### The effective electron mass and minimum direct gap of crystals that contain nitrogen

For 14 crystals that contain nitrogen, the effective electron mass and minimum direct gap were computed with revTPSS in VASP, and the results appear in the table. All crystal structures had been relaxed beforehand using PBEsol. Unlike the other columns, the mean atomic mass required no calculation beyond the formula.

```
crystal	structure	mean atomic mass (u)	electron mass (mₑ)	minimum direct gap (eV)
TaNbN2	Imm2	75	0.45	0.6
YSc2In3N6	C2/m	51	0.20	2.1
AlGa3In2N6	Cm	46	0.11	0.9
Sc2AlIn3N6	Amm2	45	0.17	1.6
Sc2AsN	Cm	45	1.35	1.2
YGa3N4	Amm2	44	0.13	1.3
Sc3GaIn2N6	P3m1	43	0.38	1.2
YAlGa2N4	Pm	39	0.17	1.8
Sc3InN4	C2/m	38	0.36	1.0
Ga3AlN4	Amm2	37	0.18	2.1
YAlN2	C2/m	36	0.31	1.9
ScAlGa2N4	P-42m	33	0.25	2.8
Si3Ge3N8	R3	30	0.33	3.2
InB3N4	P-43m	25	0.91	3.4
```

Among these crystals, Sc2AsN had the largest effective electron mass, at 1.35 mₑ, and AlGa3In2N6 the smallest, at 0.11 mₑ. Across these crystals, the effective electron mass and the mean atomic mass appeared to vary independently. For the 6 crystals that contain aluminium, the average effective electron mass was 0.20 mₑ. The remaining crystals averaged 0.51 mₑ.